Crystals that contain rhodium: calculated maximum atomic spin moment and mean nearest-neighbour distance

The following table reports the maximum atomic spin moment and mean nearest-neighbour distance of 10 crystals that contain rhodium. All values were computed at the PBEsol level with VASP.

| crystal | max. spin moment of an atom (μB) | mean nearest-neighbour distance (Å) |
|---|---|---|
| EuRh2Si2 (I4/mmm) | 6.422 | 2.531 |
| LuMnRh2 (Heusler) | 3.682 | 2.727 |
| Li7Mn4RhO12 (C2) | 3.503 | 1.956 |
| Mn3Rh3Sn2 (P4mm) | 2.973 | 2.653 |
| CoCuRh4O8 (F-43m) | 2.389 | 1.983 |
| Co3Ni2Rh (Amm2) | 1.787 | 2.474 |
| Co2NiRh (Cmmm) | 1.625 | 2.516 |
| Co2RhRu (Cmmm) | 0.865 | 2.545 |
| Al3CoPtRh (P4mm) | 0.631 | 2.531 |
| NiCuRh (P3m1) | 0.621 | 2.503 |

Of all entries, LuMnRh2 shows the largest mean nearest-neighbour distance, 2.727 Å, and Li7Mn4RhO12 the smallest, 1.956 Å. The maximum atomic spin moment and the mean nearest-neighbour distance appear to be unrelated in this table.